**Calculated band gaps of crystals of space group R3m**

The table lists the band gaps of 13 crystals of space group R3m, calculated with PBE+D3(BJ) in Quantum ESPRESSO 7.5. Relaxation of the structures was done first, with PBE. No calculation lies behind the mean atomic mass. The formula fixes it.

```
crystal   band gap (eV)  mean atomic mass (u)
K5AuSeC            0.00                    60
MgGeBiP            0.00                    84
LiAlSe2            0.70                    48
AuSbTe2            0.00                   143
Ga5Sb4P            0.00                    87
GaIn4Sb5           0.00                   114
GaAlAs2            0.67                    62
CdZnS2             1.24                    60
GaAlSb2            0.15                    85
GaAlN2             2.53                    31
LiAlS2             1.50                    25
Si4PbC5            0.00                    38
GaAlP2             1.62                    40
```

Where the band gap is larger, the mean atomic mass is mostly lower. GaAlAs2 and Si4PbC5 do not fit. The band gap is larger for GaAlAs2 (0.67 eV against 0.00 eV), while the mean atomic mass of GaAlAs2 is higher (62 u against 38 u). One more exception: for GaAlSb2 the band gap is larger than for K5AuSeC, 0.15 eV compared with 0.00 eV, but the mean atomic mass is higher, 85 u compared with 60 u. For the 6 crystals that contain aluminium, the mean band gap is 1.20 eV, against 0.18 eV for the others. Down the group, band gap falls at each step: GaAlN2 2.53 eV, GaAlP2 1.62 eV, GaAlAs2 0.67 eV, GaAlSb2 0.15 eV.